### Values of density, mean nearest-neighbour distance and formation energy for crystals that contain silicon

We calculated the density, mean nearest-neighbour distance and formation energy of 7 crystals that contain silicon with PBEsol, using the unnamed code, and collected the results in this table. The mean atomic mass column comes straight from the chemical formula, not from the calculations.

```
crystal              mean atomic mass (u)  density (g/cm³)  mean nearest-neighbour distance (Å)  formation energy (eV/atom)
Si5Ge2Sn2C (Imm2)                      54            4.275                                 2.32                        0.30
HfSi4Ge2C3 (P3m1)                      47            5.713                                 2.08                       -0.03
Ti12In2SiSn (P-6m2)                    59            5.863                                 2.82                       -0.29
MgCo6Si5Ge (P-6m2)                     45            6.421                                 2.34                       -0.51
VCoSi (Pnma)                           46            6.545                                 2.31                       -0.67
Ni3Pd2Ir3Si8 (Cm)                      74            9.221                                 2.34                       -0.66
Ni2Pt2SiGe3 (Pm)                       94           10.828                                 2.39                       -0.48
```

The formation energy ranges from -0.67 eV/atom for VCoSi up to 0.30 eV/atom for Si5Ge2Sn2C. There is a general tendency here: the density is mostly lower where the formation energy is higher. Compare Ni2Pt2SiGe3 with VCoSi. Although the formation energy of Ni2Pt2SiGe3 is higher (-0.48 eV/atom against -0.67 eV/atom), its density is higher, at 10.828 g/cm³ against 6.545 g/cm³. Although the formation energy of VCoSi (-0.67 eV/atom) is close to that of Ni3Pd2Ir3Si8 (-0.66 eV/atom), the density is quite different: 6.545 g/cm³ for VCoSi and 9.221 g/cm³ for Ni3Pd2Ir3Si8. For the 4 crystals that contain germanium, the mean formation energy comes to -0.18 eV/atom. The remaining crystals average -0.54 eV/atom.